The band gaps of crystals that contain selenium

Calculations with LDA in PySCF 2.15.1 gave the band gaps of 10 crystals that contain selenium, which are collected in the table below. The structures used here had previously been relaxed with HSE06+D3. No calculation was needed for the mean atomic mass, which was derived from the formula of each crystal. The band gaps obtained here with LDA were likely to underestimate the measured ones, as is typical for this method.

| crystal | structure | mean atomic mass (u) | band gap (eV) |
|---|---|---|---|
| Se2C | rutile | 56.65 | 2.37 |
| ZrSeS | P2/m | 67.42 | 0.34 |
| Mo4Se7S | R3m | 80.72 | 0.90 |
| ZrSe2 | CdI2 type | 83.06 | 0.28 |
| MoSe2 | P6_3/mmc | 84.63 | 0.87 |
| InSe | P6_3/mmc | 96.90 | 0.24 |
| Bi4P2Se3 | P-3m1 | 126.09 | 0.34 |
| Bi4As2Se3 | P-3m1 | 135.85 | 0.31 |
| Bi4Sb2Se3 | P-3m1 | 146.26 | 0.32 |
| Bi2Te2Se | R-3m | 150.43 | 0.19 |

On the whole, where the band gap was larger, the mean atomic mass was lower. This tendency did not hold for Bi4P2Se3 and ZrSe2. Although Bi4P2Se3 had the larger band gap (0.34 eV against 0.28 eV), its mean atomic mass of 126.09 u was higher than the 83.06 u of ZrSe2. The largest band gap in the table was that of Se2C (2.37 eV), and the smallest was that of Bi2Te2Se (0.19 eV).